# Table of density and minimum optical phonon frequency for crystals of space group C2

This report covers 17 crystals of space group C2. Their density and minimum optical phonon frequency were obtained from MACE-MPA-0 calculations carried out with MACE.

| crystal | density (g/cm³) | min. optical phonon at Γ (cm⁻¹) |
|---|---|---|
| ZrTi5C2N2 | 5.226 | 161.0 |
| TaNb3N4 | 9.756 | 134.9 |
| Ta3Si4Ge2 | 9.870 | 112.4 |
| YScTa2O8 | 7.191 | 97.2 |
| NaYC2O6 | 3.080 | 96.8 |
| VZnAs | 7.231 | 65.8 |
| CoNi3Pd2 | 9.818 | 65.1 |
| Sn3CO8 | 5.317 | 65.1 |
| AuSnAs | 8.180 | 47.0 |
| MgZn4CdTe6 | 5.080 | 43.0 |
| BaSrAg4O4 | 6.209 | 30.9 |
| LiAl4Ag3O8 | 4.516 | 30.3 |
| MgGe2SnO7 | 4.797 | 29.4 |
| HfZnSi2O7 | 5.218 | -29.4 |
| SiSnS4 | 2.685 | -34.9 |
| Ge3Se2O4 | 3.936 | -81.1 |
| LiAsP3HO10 | 2.047 | -536.3 |

If you compare two crystals from the table, the one with the higher minimum optical phonon frequency usually also has the higher density. Compare ZrTi5C2N2 with CoNi3Pd2. Although ZrTi5C2N2 has a higher minimum optical phonon frequency (161.0 cm⁻¹ versus 65.1 cm⁻¹), its density is lower (5.226 g/cm³ versus 9.818 g/cm³). The minimum optical phonon frequency of YScTa2O8 (97.2 cm⁻¹) is very close to that of NaYC2O6 (96.8 cm⁻¹), while the density is clearly different: 7.191 g/cm³ for YScTa2O8 and 3.080 g/cm³ for NaYC2O6. Sorted from the highest density to the lowest density, the list starts with Ta3Si4Ge2 at 9.870 g/cm³ and ends with LiAsP3HO10 at 2.047 g/cm³. Of the crystals in the table, 3 contain tantalum. Their mean density is 8.939 g/cm³, while the others have a mean of 5.239 g/cm³.

In the phonon table, a negative frequency stands for an imaginary one. Where one appears, the structure is not stable in this form.